For 15 films that contain tantalum, the surface energy and work function given below were obtained from PBEsol calculations carried out in the unnamed code.

| crystal | crystal structure | film | surface energy (J/m²) | work function (eV) |
|---|---|---|---|---|
| ScTaC2(11-20) | R-3m | 7.9 Å | 3.5 | 3.94 |
| Ta6V7(10-11) | R-3m | 8.5 Å | 2.9 | 4.11 |
| Ta8Pd(100) | I4/mmm | 9.6 Å | 3.4 | 4.03 |
| TaNb4Ru5(100) | C2/m | 13.2 Å | 2.7 | 4.04 |
| HfTaC2(11-20) | R-3m | 9.6 Å | 3.8 | 3.81 |
| TaWMo3(010) | Cm | 6.7 Å | 3.3 | 4.80 |
| TaNbAl6(010) | C2/m | 7.7 Å | 2.2 | 4.40 |
| TaWMo(100) | Fmm2 | 7.9 Å | 3.8 | 4.17 |
| TaNbAsP(010) | Imm2 | 6.8 Å | 2.7 | 4.72 |
| TiTa4Mo5(110) | P4/mmm | 4.5 Å | 2.9 | 4.62 |
| TaNb4Mo5(110) | P4/mmm | 6.8 Å | 3.0 | 4.66 |
| TaNbN(11-20) | P3m1 | 4.6 Å | 2.9 | 3.58 |
| Ta6Al7(10-11) | R-3m | 4.4 Å | 2.2 | 4.19 |
| Mg2TaN3(010) | C2/m | 4.6 Å | 3.6 | 4.74 |
| TaAlCo2(110) | Heusler | 6.2 Å | 2.4 | 4.60 |

For the crystals that contain aluminium, 3 in number, the surface energy averages 2.3 J/m². The others average 3.2 J/m². The work function shows no systematic dependence on the surface energy for these crystals.